### On the volume per atom and density of crystals of space group P3m1

For 7 crystals of space group P3m1, the volume per atom and density were calculated with PET-OMat-S using UPET, and the results are given in the following table. The mean atomic mass did not come from the calculations. It was obtained directly from the formula of each crystal.

```json
[
  {"crystal": "YTiO3", "volume per atom (Å³)": 12.1, "density (g/cm³)": 5.076, "mean atomic mass (u)": 37.0},
  {"crystal": "SiGeC", "volume per atom (Å³)": 14.2, "density (g/cm³)": 4.404, "mean atomic mass (u)": 37.6},
  {"crystal": "LaScO3", "volume per atom (Å³)": 14.2, "density (g/cm³)": 5.431, "mean atomic mass (u)": 46.4},
  {"crystal": "LiMgGa2Ge2", "volume per atom (Å³)": 18.8, "density (g/cm³)": 4.649, "mean atomic mass (u)": 52.7},
  {"crystal": "InCuAg2", "volume per atom (Å³)": 18.3, "density (g/cm³)": 8.949, "mean atomic mass (u)": 98.5},
  {"crystal": "In3Sb2As", "volume per atom (Å³)": 34.2, "density (g/cm³)": 5.364, "mean atomic mass (u)": 110.5},
  {"crystal": "Ti2TaW3", "volume per atom (Å³)": 16.5, "density (g/cm³)": 13.857, "mean atomic mass (u)": 138.0}
]
```

Crystals with a higher density tended to have a higher mean atomic mass as well. Compared with SiGeC, YTiO3 had a higher density, 5.076 g/cm³ against 4.404 g/cm³, and yet a lower mean atomic mass, 37.0 u against 37.6 u, contrary to the tendency. The lower density of SiGeC compared with YTiO3 came from packing, not mass. Its atoms took up more room (14.2 Å³ against 12.1 Å³), while their mean mass was in fact the higher.